Results on density of states near the Fermi level, volume per atom and density for crystals of space group I4/mmm

This report covers 9 crystals of space group I4/mmm. Their density of states near the Fermi level, volume per atom and density were obtained from rev-vdW-DF2 calculations carried out in CP2K 2026.2 and are given in the following table. It should be stated that the mean atomic mass follows from the formula alone and is not a calculated quantity.

| crystal | DOS within 0.2 eV of the Fermi level (states/eV per atom) | mean atomic mass (u) | volume per atom (Å³) | density (g/cm³) |
|---|---|---|---|---|
| NbAl3 | 0.132 | 43.46 | 16.03 | 4.50 |
| SrAg2Si2 | 0.286 | 71.91 | 20.35 | 5.87 |
| SrPd2As2 | 0.408 | 90.06 | 20.45 | 7.31 |
| HfAu2 | 0.500 | 190.81 | 18.30 | 17.31 |
| HfCo2Si2 | 0.512 | 70.51 | 13.21 | 8.86 |
| BaFe2P2 | 0.520 | 62.19 | 17.95 | 5.75 |
| Zr4CN2 | 0.522 | 57.85 | 14.08 | 6.82 |
| BaRh2As2 | 0.639 | 98.60 | 21.77 | 7.52 |
| MoAs2 | 0.700 | 81.93 | 16.60 | 8.20 |

- Of the crystals in the table, BaRh2As2 has the largest volume per atom, at 21.77 Å³, and HfCo2Si2 the smallest, at 13.21 Å³.
- Where the volume per atom is larger, the mean atomic mass is usually higher too.
- This does not hold for NbAl3 and HfCo2Si2. The volume per atom is 16.03 Å³ for NbAl3 and 13.21 Å³ for HfCo2Si2, while the mean atomic mass is 43.46 u and 70.51 u, so the mean atomic mass of NbAl3 is lower.
- A distinction can be drawn between the 3 crystals that contain arsenic, with a mean volume per atom of 19.61 Å³, and the rest, with 16.65 Å³.